## Values of longitudinal speed of sound and lattice parameter a for crystals of space group P4/nmm that contain bismuth

This table lists the longitudinal speed of sound and lattice parameter a of 10 crystals of space group P4/nmm that contain bismuth, calculated with PBEsol in VASP 6.6.1.

| crystal | longitudinal speed of sound (km/s) | a (Å) |
|---|---|---|
| CsMgBi | 2.4 | 4.99 |
| RbMgBi | 2.7 | 4.94 |
| CsZnBi | 2.1 | 4.88 |
| KCdBi | 2.5 | 4.87 |
| KMgBi | 3.0 | 4.87 |
| RbZnBi | 2.3 | 4.79 |
| NaMgBi | 3.0 | 4.69 |
| KMnBi | 2.7 | 4.61 |
| TaSiBi | 4.4 | 3.71 |
| NbSiBi | 5.1 | 3.70 |

Among these, CsMgBi has the largest lattice parameter a (4.99 Å) and NbSiBi has the smallest lattice parameter a (3.70 Å). Crystals with a higher longitudinal speed of sound tend to have a smaller lattice parameter a. Not every pair fits. The longitudinal speed of sound of RbMgBi is higher than that of RbZnBi (2.7 km/s against 2.3 km/s), and still the lattice parameter a of RbMgBi is larger (4.94 Å against 4.79 Å). CsMgBi and CsZnBi also go against the trend. CsMgBi has the higher longitudinal speed of sound (2.4 km/s against 2.1 km/s), yet its lattice parameter a is larger (4.99 Å against 4.88 Å). The series NaMgBi 4.69 Å, KMgBi 4.87 Å, RbMgBi 4.94 Å, CsMgBi 4.99 Å swaps one element for the next one down its group, and each time the lattice parameter a goes up. The 4 crystals that contain magnesium have a mean lattice parameter a of 4.87 Å, the others one of 4.43 Å.